For 14 crystals of four elements, the table gives the density and volume per atom as calculated with HSEsol+SOC in the unnamed plane-wave code. The mean atomic mass is fixed by the formula and needs no calculation.

| crystal | structure | density (g/cm³) | mean atomic mass (u) | volume per atom (Å³) |
|---|---|---|---|---|
| BaSr3CaO5 | Cm | 5.15 | 52.03 | 16.8 |
| TiNb2SiC4 | P3m1 | 5.12 | 38.73 | 12.6 |
| SiGe4SnN8 | Pm | 5.27 | 39.24 | 12.4 |
| TiNb2WC4 | P3m1 | 7.85 | 58.20 | 12.3 |
| PdPtSiGe | Pmn2_1 | 11.05 | 100.55 | 15.1 |
| Ba2Sr2CaO5 | Cm | 5.39 | 57.00 | 17.6 |
| TaNbBi2O8 | P2 | 8.79 | 68.32 | 12.9 |
| Ba3SrCaO5 | Cm | 5.62 | 61.97 | 18.3 |
| CoPtSiGe | Pmn2_1 | 10.92 | 88.68 | 13.5 |
| Si3Ge2SnN8 | Pm | 4.64 | 32.88 | 11.8 |
| TaNbGa2O8 | P2 | 7.24 | 45.11 | 10.3 |
| TiVCN | P4mm | 5.80 | 31.21 | 8.9 |
| NiPtSiGe | Pmn2_1 | 10.66 | 88.62 | 13.8 |
| Si2Ge3SnN8 | Pm | 4.96 | 36.06 | 12.1 |

The largest volume per atom belongs to Ba3SrCaO5, with 18.3 Å³. At the other end, the volume per atom of TiVCN is smallest, with 8.9 Å³. The mean atomic mass mostly increases along with the volume per atom: a larger volume per atom usually comes with a higher mean atomic mass.

The tendency does not hold for BaSr3CaO5 and TaNbBi2O8. With a volume per atom of 16.8 Å³, BaSr3CaO5 exceeds TaNbBi2O8 (12.9 Å³) in this respect, but its mean atomic mass of 52.03 u is lower than that of TaNbBi2O8, which is 68.32 u. The comparison of Ba2Sr2CaO5 with CoPtSiGe yields another exception. Here Ba2Sr2CaO5 shows the larger volume per atom, 17.6 Å³ against 13.5 Å³, and nonetheless its mean atomic mass is lower, 57.00 u against 88.68 u. For the 3 crystals that contain calcium, we find a mean volume per atom of 17.6 Å³. The remaining crystals average 12.3 Å³.